### Calculated elastic constant C12, shear modulus and elastic constant C13 for crystals that contain germanium

In this section we compare 11 crystals that contain germanium. With SevenNet-0 in SevenNet 0.13.0, we calculate their elastic constant C12, shear modulus and elastic constant C13, which the table lists. The mean atomic mass does not come from the calculations. It follows directly from the chemical formula.

```
crystal              mean atomic mass (u)  C12 (GPa)  shear modulus (GPa)  C13 (GPa)
Si3GeSn2 (P3m1)                      65.7       42.0                  7.8      39.26
Pd4Si3Ge (R3)                        72.8       94.3                 12.4     104.54
TaSi4Ge5 (I-4m2)                     65.6       66.9                 16.3      81.92
Mn2Al2SiGe (P4/nmm)                  44.1       76.1                 21.6     107.32
GeO2 (P3_221)                        34.9       16.0                 25.8      22.11
Si5GeSn2 (P-42m)                     56.3       48.4                 26.7      51.73
Si6GeCO16 (P-4)                      21.2        0.5                 33.3      23.44
TiReGe (P-62m)                      102.2      197.8                 36.8     167.75
Si3Ge (R3m)                          39.2       57.3                 39.6      51.74
WGe2 (I4/mmm)                       109.7      147.9                 45.2     127.15
Ge2SnN4 (R3m)                        45.7      131.4                 85.7     101.12
```

The elastic constant C12 ranges from 0.5 GPa for Si6GeCO16 up to 197.8 GPa for TiReGe. The elastic constant C13 and the elastic constant C12 mostly rise together: a higher elastic constant C13 usually comes with a higher elastic constant C12. Mn2Al2SiGe does not follow this trend. Its elastic constant C13 is higher than that of Ge2SnN4 (107.32 GPa against 101.12 GPa), but its elastic constant C12 is lower (76.1 GPa against 131.4 GPa).